Calculated band gaps for crystals that contain tantalum

Calculations with PBEsol+U in SIESTA 5.4.2 gave the band gaps listed here. The table holds 7 crystals that contain tantalum. Before these calculations, the structures had been relaxed with r2SCAN. Note on the mass column: it is taken from the formula, not from the calculations.

| crystal | structure | band gap (eV) | mean atomic mass (u) |
|---|---|---|---|
| TaNbV2O10 | Pm | 0.784 | 38.27 |
| TaNbSb2O10 | Pm | 1.051 | 48.38 |
| TaNb2VO10 | Pm | 1.572 | 41.26 |
| TaNbAs2O10 | Pm | 0.471 | 41.69 |
| TaVAl2O8 | I-4 | 2.196 | 34.49 |
| TaNbP2O10 | Pm | 1.990 | 35.41 |
| ScTaVAlO8 | I-4 | 2.332 | 35.99 |

There is a tendency here. A larger band gap mostly means a lower mean atomic mass. The tendency does not hold for TaNbSb2O10 and TaNbV2O10. The band gap is 1.051 eV for TaNbSb2O10 and 0.784 eV for TaNbV2O10. The mean atomic mass is 48.38 u for TaNbSb2O10 and 38.27 u for TaNbV2O10, so higher for TaNbSb2O10. Now a series with one element going down a group: TaNbP2O10 1.990 eV, TaNbAs2O10 0.471 eV, TaNbSb2O10 1.051 eV. The band gap does not change in one direction.